# Table of band gaps for crystals that contain bromine

For 8 crystals that contain bromine, the band gaps were calculated with rev-vdW-DF2 using CP2K 2026.2, and the results are collected below. Lattice parameters and atomic positions were fixed at the values from a PBE+D3(BJ) relaxation. The mean atomic mass was obtained from the formula of each crystal, not calculated.

```
crystal	structure	band gap (eV)	mean atomic mass (u)
Sc2PBrCl2	P2/m	1.2	45.3
WSbBr	P-6m2	0.0	128.5
WPBr	P-6m2	0.0	98.2
ScVAs2Br2	Pm	0.6	67.6
In2PBr	R3m	1.1	85.1
TaPtAs2Br2	Pm	0.0	114.3
WBiBr	P-6m2	0.0	157.6
CuTeBr	Fddd	0.8	90.4
```

The mean atomic mass is usually lower where the band gap is larger. The trend does not hold for In2PBr and ScVAs2Br2, among others: In2PBr has the larger band gap of the two (1.1 eV against 0.6 eV) but a higher mean atomic mass (85.1 u against 67.6 u). For the 3 crystals that contain tungsten, the mean band gap comes to 0.0 eV. The other crystals average 0.7 eV.